A table of effective electron mass and effective hole mass for crystals that contain sulfur

Consider the 10 crystals that contain sulfur in the table below, whose effective electron mass and effective hole mass have been obtained from SCAN calculations run in VASP. The calculations were done on structures relaxed beforehand with a separate method, PBE+D3(BJ). The mean atomic mass in the table is not a result of the calculations but follows directly from the formula.

| crystal | structure | electron mass (mₑ) | mean atomic mass (u) | hole mass (mₑ) |
|---|---|---|---|---|
| Nb2SeS3Br4 | Cm | 1.30 | 68.1 | 1.81 |
| VReTeS3 | Pmn2_1 | 0.51 | 76.8 | 1.40 |
| MgAl2Se2S2 | R-3m | 0.43 | 42.9 | 1.03 |
| Al2SeS | R3m | 0.51 | 41.2 | 0.53 |
| Pt2SnSe3S3 | Cm | 0.49 | 93.6 | 0.44 |
| Al4Te2SeS | P3m1 | 0.46 | 59.3 | 0.35 |
| Sb2S3 | R-3m | 0.19 | 67.9 | 0.24 |
| Ga4Te2SeS | P3m1 | 0.11 | 80.6 | 0.22 |
| In2SeS | R3m | 0.12 | 85.2 | 0.22 |
| In4Te2SeS | Pm | 0.09 | 103.2 | 0.16 |

The effective hole mass and the effective electron mass tend to rise together: where the effective hole mass is larger, the effective electron mass is usually larger too. A case that runs against it is MgAl2Se2S2, whose effective hole mass of 1.03 mₑ exceeds the 0.44 mₑ of Pt2SnSe3S3, while its effective electron mass of 0.43 mₑ is smaller than the value for Pt2SnSe3S3, 0.49 mₑ. The effective electron mass ranges from 0.09 mₑ for In4Te2SeS up to 1.30 mₑ for Nb2SeS3Br4.